### Band gap and bulk modulus across crystals of four elements

GPAW 26.7.0 calculations with PBEsol give the band gap and bulk modulus of the 6 crystals of four elements listed here.

```
crystal,structure,band gap (eV),bulk modulus (GPa)
LuScAl2O6,P-3m1,3.80,200.14
CaAgTeF,P4/nmm,1.33,60.27
GaIn2Sb2As,Imm2,0.00,50.19
Li2Ga2SeS3,Cm,0.00,42.77
Be2SiGeP4,I-4,0.70,93.94
CdHgTeS,R3m,0.00,48.19
```

Where the band gap is larger, the bulk modulus is usually higher too. Counter to this, the bulk modulus of CaAgTeF (60.27 GPa) is lower than that of Be2SiGeP4 (93.94 GPa), although CaAgTeF has the larger band gap (1.33 eV against 0.70 eV).